**Table of crystals of space group P6_3/mmc with bulk modulus, elastic constant C33 and mean nearest-neighbour distance**

The table below lists the bulk modulus, elastic constant C33 and mean nearest-neighbour distance of 10 crystals of space group P6_3/mmc, all calculated with PET-OMAD-S in UPET.

| crystal | bulk modulus (GPa) | C33 (GPa) | mean nearest-neighbour distance (Å) |
|---|---|---|---|
| WN2 | 354 | 942.3 | 1.624 |
| AlCN2 | 193 | 777.4 | 1.468 |
| AlW2N | 248 | 408.3 | 2.314 |
| Ta2PC | 237 | 376.1 | 2.293 |
| Ti2Al3C4 | 198 | 345.2 | 2.037 |
| ScInO3 | 159 | 247.0 | 2.080 |
| MgAlAu2 | 105 | 157.9 | 2.688 |
| Mg3Pt2 | 77 | 142.8 | 2.649 |
| CaGa2P2 | 66 | 117.0 | 2.509 |
| Sn | 41 | 70.2 | 2.825 |

Elastic constant C33 and bulk modulus broadly move in the same direction in this set: a higher elastic constant C33 tends to come with a higher bulk modulus. Compare AlCN2 with Ta2PC. Although AlCN2 has the higher elastic constant C33, 777.4 GPa against 376.1 GPa, its bulk modulus of 193 GPa is lower than that of Ta2PC, 237 GPa.

If you take the 3 entries that contain nitrogen, their bulk modulus averages 265 GPa. For the others the average is 126 GPa. If you sort by bulk modulus, WN2 comes out on top with 354 GPa and Sn at the bottom with 41 GPa.